Calculated mean nearest-neighbour distance, lattice parameter c and density for crystals of space group Cmme

Table of mean nearest-neighbour distance, lattice parameter c and density, calculated with rev-vdW-DF2 in VASP, covering 6 crystals of space group Cmme.

```
crystal,mean nearest-neighbour distance (Å),c (Å),density (g/cm³)
FeTe,2.53,6.278,7.0
FeSe,2.33,5.570,6.1
MgSn2O3,2.12,4.811,4.7
ZnSn2O3,2.13,4.788,5.4
CdSn2O3,2.20,4.620,6.2
P,2.19,4.011,2.8
```

On the whole, crystals with a higher density also have a larger mean nearest-neighbour distance, though not without exception. Against the trend, MgSn2O3 has a mean nearest-neighbour distance of 2.12 Å, smaller than the 2.19 Å of P, even though its density of 4.7 g/cm³ is higher than the 2.8 g/cm³ of P. The largest mean nearest-neighbour distance in the table is that of FeTe (2.53 Å), the smallest that of MgSn2O3 (2.12 Å).